This table covers formation energy, density of states near the Fermi level, degree of spin polarisation near the Fermi level and maximum atomic spin moment for 8 crystals of space group P2_1. The numbers come from calculations. They were run in VASP with PBEsol.

```
crystal   formation energy (eV/atom)  DOS within 0.2 eV of the Fermi level (states/eV per atom)  degree of spin polarisation (%)  max. spin moment of an atom (μB)
GaFe2P                        −0.398                                                       0.83                             64.7                             1.066
CrFeSi2                       −0.485                                                       0.92                              4.6                             0.403
MnFeGe2                       −0.193                                                       0.73                             61.4                             1.930
Cr2AlAs                       −0.076                                                       0.92                             16.2                             1.172
VMnSi2                        −0.517                                                       0.80                              2.2                             0.692
NbMnSn2                        0.012                                                       0.70                              3.5                             2.988
Al2CoPt                       −0.729                                                       0.67                             17.4                             0.526
MnGaFeAs                      −0.183                                                       0.66                             55.7                             1.946
```

The top value of the maximum atomic spin moment belongs to NbMnSn2: 2.988 μB. The bottom value belongs to CrFeSi2: 0.403 μB. The formation energy tends to follow the maximum atomic spin moment. Crystals whose maximum atomic spin moment is larger mostly have a formation energy that is higher.

Not every pair fits. MnFeGe2 has the larger maximum atomic spin moment, 1.930 μB compared with 1.172 μB for Cr2AlAs. Its formation energy, −0.193 eV/atom, is lower than the −0.076 eV/atom of Cr2AlAs. Averages help here. The 4 crystals that contain manganese reach a mean maximum atomic spin moment of 1.889 μB. The rest give a mean of 0.792 μB.